**Computed lattice parameter a and minimum direct gap for a set of crystals of space group Pm-3m**

Listed below are 7 crystals of space group Pm-3m together with their lattice parameter a and minimum direct gap, as calculated with LDA in Quantum ESPRESSO. Only the mean atomic mass is not a calculated quantity here. It is determined by the chemical formula.

| crystal | a (Å) | minimum direct gap (eV) | mean atomic mass (u) |
|---|---|---|---|
| Li3ClO | 3.773 | 4.69 | 14.45 |
| Mg3NF3 | 4.157 | 3.85 | 20.56 |
| Na3ClO | 4.393 | 2.16 | 24.08 |
| Mg3ZnO4 | 4.178 | 3.72 | 25.29 |
| Al3InN4 | 4.218 | 3.32 | 31.47 |
| K3ClO | 4.978 | 0.89 | 33.75 |
| Mg3TeC | 4.411 | 0.66 | 42.51 |

There is a general tendency for the minimum direct gap to be smaller where the lattice parameter a is larger. A counterexample is provided by K3ClO and Mg3TeC. With a lattice parameter a of 4.978 Å, K3ClO lies above Mg3TeC at 4.411 Å, but its minimum direct gap, at 0.89 eV, is larger than the 0.66 eV found for Mg3TeC. The minimum direct gap spans a range from 0.66 eV for Mg3TeC to 4.69 eV for Li3ClO.